Calculated change in volume per atom, distance to the site's neighbours and substitution energy across magnesium-doped crystals

The table below collects the calculated change in volume per atom, distance to the site's neighbours and substitution energy of 9 magnesium-doped crystals, obtained with r2SCAN in the unnamed code.

```
crystal   crystal structure                                                                defect  change in volume (%)  mean distance to neighbours (Å)  substitution energy (eV)
Mn2Al                I4/mmm                                            Mg-doped, cell of 27 atoms                  2.60                            2.508                       1.9
SiC                  P6_3mc                                            Mg-doped, cell of 48 atoms                  1.44                            2.102                       4.2
CaWO4                I4_1/a                                            Mg-doped, cell of 24 atoms                 -4.11                            2.341                       2.3
In2Ag9Sn               P2/m                                            Mg-doped, cell of 24 atoms                  0.51                            2.984                      -0.4
PbS               rock salt                                            Mg-doped, cell of 32 atoms                 -1.91                            2.770                      -1.4
Ti4Mo4C5                 Cm                                            Mg-doped, cell of 26 atoms                  0.83                            2.277                       1.8
Bi3SbSe3             P2_1/m                                            Mg-doped, cell of 28 atoms                 -0.77                            2.857                      -1.1
ScInN2                 R-3m  Mg-doped, +1.6% biaxial strain in the (0001) plane, cell of 28 atoms                 -0.60                            2.324                      -0.8
Al2GaN3                P3m1                                            Mg-doped, cell of 48 atoms                  0.89                            2.026                       3.4
```

Of the crystals listed, Mg-doped In2Ag9Sn has the largest distance to the site's neighbours, 2.984 Å, and Mg-doped Al2GaN3 the smallest, 2.026 Å. Broadly, the distance to the site's neighbours and the substitution energy move in opposite directions, with some exceptions. One exception is Mg-doped Mn2Al: its distance to the site's neighbours is larger than that of Mg-doped ScInN2 (2.508 Å against 2.324 Å), yet its substitution energy, 1.9 eV, is higher than that of Mg-doped ScInN2, -0.8 eV. A further exception is found for Mg-doped CaWO4 and Mg-doped Ti4Mo4C5. Mg-doped CaWO4 has the larger distance to the site's neighbours (2.341 Å against 2.277 Å), yet its substitution energy of 2.3 eV is higher than the 1.8 eV of Mg-doped Ti4Mo4C5.

The defects are neutral, and their energies are for atoms exchanged with the pure elements.